Reading a table of density, formation energy and mean nearest-neighbour distance for crystals with the Heusler structure

We calculated the density, formation energy and mean nearest-neighbour distance of 12 crystals with the Heusler structure with MACE-MPA-0, running the calculations in MACE. The table gathers the results. Note the difference in origin: the mean atomic mass follows from the formula, not from the calculations.

| crystal | mean atomic mass (u) | density (g/cm³) | formation energy (eV/atom) | mean nearest-neighbour distance (Å) |
|---|---|---|---|---|
| LiGa2Pd | 63 | 7.109 | -0.53 | 2.677 |
| TiMnCo2 | 55 | 7.269 | -0.28 | 2.539 |
| TiZn2Pd | 71 | 7.999 | -0.38 | 2.679 |
| TiFe2Sn | 70 | 8.397 | -0.25 | 2.614 |
| ZnCo2Ge | 64 | 8.950 | -0.14 | 2.489 |
| InNi2Sb | 88 | 8.963 | 0.03 | 2.772 |
| MnRu2Si | 71 | 9.092 | -0.48 | 2.567 |
| CuAg2Sn | 99 | 9.210 | 0.10 | 2.856 |
| TiPd2Sn | 95 | 9.299 | -0.60 | 2.802 |
| AlCu2Au | 88 | 10.318 | -0.17 | 2.638 |
| LaTiPt2 | 144 | 11.766 | -0.67 | 2.979 |
| TiHgPt2 | 160 | 15.376 | -0.41 | 2.819 |

There is a tendency here, though not a strict law. A higher mean atomic mass generally goes with a larger mean nearest-neighbour distance. The trend breaks for MnRu2Si and LiGa2Pd: MnRu2Si has a higher mean atomic mass (71 u, against 63 u for LiGa2Pd), but the mean nearest-neighbour distance of MnRu2Si is smaller, at 2.567 Å against 2.677 Å. For mean nearest-neighbour distance, the table runs from 2.489 Å for ZnCo2Ge up to 2.979 Å for LaTiPt2.